### Calculated minimum direct gaps for crystals that contain copper

Here we look at 10 crystals that contain copper. Their minimum direct gaps were calculated with r2SCANh in VASP 6.6.1 and are given in the table. Before these calculations, the structures were relaxed with a different method, r2SCAN. Note for the mean atomic mass: it comes from the formula alone, not from the calculations.

\begin{tabular}{lrrr}
\hline
crystal & structure & minimum direct gap (eV) & mean atomic mass (u) \\
\hline
AlCuO2 & P6\_3/mmc & 3.691 & 31 \\
VCu3O4 & I-42m & 1.482 & 38 \\
ScCuS2 & P-4m2 & 2.816 & 43 \\
Ga2CuPS2 & I-4m2 & 1.467 & 50 \\
RbKInCuCl6 & F-43m & 0.899 & 52 \\
YCuS2 & P-4m2 & 2.706 & 54 \\
CuInS2 & P-4m2 & 1.005 & 61 \\
Cu4Hg2GeSnSe8 & Amm2 & 0.297 & 92 \\
CaCu2GeTe4 & I-42m & 1.456 & 94 \\
Cu2HgI4 & P-42m & 1.308 & 119 \\
\hline
\end{tabular}

The mean atomic mass and the minimum direct gap mostly move in opposite directions here. CaCu2GeTe4 and RbKInCuCl6 go against this. Although CaCu2GeTe4 has the higher mean atomic mass of the two, 94 u against 52 u, its minimum direct gap is larger, 1.456 eV against 0.899 eV.